Mean nearest-neighbour distance, density and band gap of crystals that contain yttrium

For 15 crystals that contain yttrium I calculated the mean nearest-neighbour distance, density and band gap with LDA, running the calculations in SIESTA. The table lists the results. The mean atomic mass follows from the chemical formula alone, so it is not a computed result. I used LDA for the band gaps, which usually come out smaller than measured values.

```
crystal     structure  mean nearest-neighbour distance (Å)  density (g/cm³)  mean atomic mass (u)  band gap (eV)
KYNb2O6         I-42m                                2.102              5.6                    41           0.00
YAl3Ag2        P6/mmm                                2.678              5.9                    64           0.00
YAg         CsCl type                                3.049              7.5                    98           0.00
LiYZn6P5         I4mm                                2.482              4.9                    49           0.00
YAl3Ni2        P6/mmm                                2.528              5.3                    48           0.00
YCoCuP2         I-4m2                                2.386              6.7                    55           0.00
YIn         CsCl type                                3.175              6.9                   102           0.00
YMn2Al3        P6/mmm                                2.587              4.9                    47           0.00
YSc3Cu4         Im-3m                                2.781              6.0                    60           0.00
Y3Al3Ni2Pd        P-6                                2.652              6.0                    63           0.00
YPt3B           Pm-3m                                2.305             14.7                   137           0.00
YScAlN3          Imm2                                2.139              5.0                    34           0.37
YBiCl6         P4/mmm                                2.592              2.9                    64           2.33
Ba2YNbO6        Fm-3m                                2.194              6.3                    55           2.96
RbYF4            R-3m                                2.279              4.4                    42           7.06
```

In this table YIn reaches the largest mean nearest-neighbour distance, 3.175 Å, while KYNb2O6 has the smallest mean nearest-neighbour distance, 2.102 Å. As a rule, the mean atomic mass is higher where the mean nearest-neighbour distance is larger, though not in every case.

Against this tendency, the mean atomic mass of YSc3Cu4 (60 u) is lower than that of YPt3B (137 u), although YSc3Cu4 has a larger mean nearest-neighbour distance (2.781 Å against 2.305 Å). The tendency likewise fails for YMn2Al3 against Ba2YNbO6. The mean nearest-neighbour distance is larger for YMn2Al3 (2.587 Å) than for Ba2YNbO6 (2.194 Å), while the mean atomic mass is lower for YMn2Al3 (47 u) than for Ba2YNbO6 (55 u). Although YPt3B (2.305 Å) and RbYF4 (2.279 Å) are close in mean nearest-neighbour distance, their mean atomic mass differs clearly, with 137 u for YPt3B against 42 u for RbYF4.